Degree of spin polarisation near the Fermi level and maximum atomic spin moment of crystals that contain cobalt

For 14 crystals that contain cobalt, degree of spin polarisation near the Fermi level and maximum atomic spin moment were computed at the r2SCAN level with VASP 6.6.1, as listed below. Geometry relaxation was done separately, with PBEsol. The mean atomic mass is derived from the composition alone, not from the calculations.

\begin{tabular}{lrrr}
\hline
crystal & degree of spin polarisation (\%) & max. spin moment of an atom (μB) & mean atomic mass (u) \\
\hline
CrCo2Si (Heusler) & 99.95 & 2.2 & 49.5 \\
Fe5Co3Ni2 (Cmmm) & 71.87 & 2.8 & 57.3 \\
MnCoNi2 (P2/m) & 58.74 & 3.3 & 57.8 \\
CoNiCu2 (Pmmm) & 64.76 & 1.9 & 61.2 \\
ZnCo (P6/mmm) & 37.73 & 1.5 & 62.2 \\
YCoNi4 (Cmmm) & 56.05 & 1.8 & 63.8 \\
CoGe (P-3m1) & 46.35 & 2.1 & 65.8 \\
MnFe3CoPd3 (P-4m2) & 49.59 & 3.9 & 75.1 \\
TiCo4W (F-43m) & 12.44 & 1.5 & 77.9 \\
CoRh (CsCl type) & 75.36 & 2.2 & 80.9 \\
MnCo2Pd5 (Pm) & 59.58 & 4.0 & 88.1 \\
CoPtB (Ima2) & 49.55 & 1.5 & 88.3 \\
CoSn (CsCl type) & 25.26 & 1.1 & 88.8 \\
Co3Pd3PtW (P-4m2) & 44.16 & 1.6 & 109.4 \\
\hline
\end{tabular}

MnCo2Pd5 has the largest maximum atomic spin moment in the table, 4.0 μB, and CoSn the smallest, 1.1 μB. A larger maximum atomic spin moment tends to go with a higher degree of spin polarisation near the Fermi level in this set.

MnFe3CoPd3 and CoNiCu2 go against this: MnFe3CoPd3 has the larger maximum atomic spin moment (3.9 μB against 1.9 μB), yet its degree of spin polarisation near the Fermi level is lower, 49.59 % against 64.76 %. Mean maximum atomic spin moment: 3.7 μB for the 3 entries that contain manganese, 1.8 μB for the rest.